### Density of states near the Fermi level, density and lattice parameter a of crystals of space group P4mm that contain antimony

Listed below are density of states near the Fermi level, density and lattice parameter a of 8 crystals of space group P4mm that contain antimony. Every value was calculated with PBE+D3(BJ) using VASP 6.6.1.

```
crystal    DOS within 0.2 eV of the Fermi level (states/eV per atom)  density (g/cm³)  a (Å)
In2BiSb                                                         0.27              8.2  4.882
AuSbS2                                                          0.23              7.4  4.888
Al2BiSb                                                         0.19              6.0  4.260
AuSbBr2F2                                                       0.14              6.7  3.809
CuSbCl2F2                                                       0.12              4.6  3.657
CuSbBr2F2                                                       0.12              5.4  3.743
CuSbI2F2                                                        0.10              5.9  3.918
AgSbBr2F2                                                       0.09              5.6  3.873
```

A tendency is clear: where the lattice parameter a is larger, the density is mostly higher too. Compare CuSbI2F2 with AuSbBr2F2: CuSbI2F2 has the larger lattice parameter a, 3.918 Å against 3.809 Å, and still its density (5.9 g/cm³) is lower than that of AuSbBr2F2 (6.7 g/cm³). In2BiSb shows the highest density here (8.2 g/cm³), CuSbCl2F2 the lowest (4.6 g/cm³). Taking the 5 crystals that contain fluorine as one group, their mean density is 5.6 g/cm³, against 7.2 g/cm³ for the rest. Step by step down the group, the density goes up: CuSbBr2F2 5.4 g/cm³, AgSbBr2F2 5.6 g/cm³, AuSbBr2F2 6.7 g/cm³.